The data set contains 8 crystals that contain titanium. For each, the Fermi velocity, elastic constant C12, transverse speed of sound and shear modulus were calculated with PBEsol, using VASP 6.6.1.

```
crystal            mean Fermi velocity (×10⁵ m/s)  C12 (GPa)  transverse speed of sound (km/s)  shear modulus (GPa)
Ti2GaC (R-3m)                               4.260      71.69                             4.256                  100
TiWN (P3m1)                                 5.431     128.23                             3.552                  144
TiTc (CsCl type)                            6.130     141.69                             3.165                   84
Ti2AlW (P4/mmm)                             3.877     116.28                             3.145                   80
Ti3Co (P4/mmm)                              2.277     113.00                             3.112                   57
Ti2CrPt (Heusler)                           2.996     129.50                             2.766                   77
Ti2PtW (P4/mmm)                             3.976     157.59                             2.596                   88
TiNbMo2 (Heusler)                           5.113     155.46                             2.399                   50
```

In general, a higher elastic constant C12 is accompanied by a lower transverse speed of sound, with some exceptions. One case that departs from this is TiWN, whose elastic constant C12 of 128.23 GPa exceeds the 113.00 GPa of Ti3Co, while its transverse speed of sound of 3.552 km/s is higher than the 3.112 km/s of Ti3Co. Although their elastic constant C12 is almost equal, 128.23 GPa for TiWN and 129.50 GPa for Ti2CrPt, the transverse speed of sound differs markedly: 3.552 km/s against 2.766 km/s. Values of the elastic constant C12 lie between 71.69 GPa, for Ti2GaC, and 157.59 GPa, for Ti2PtW.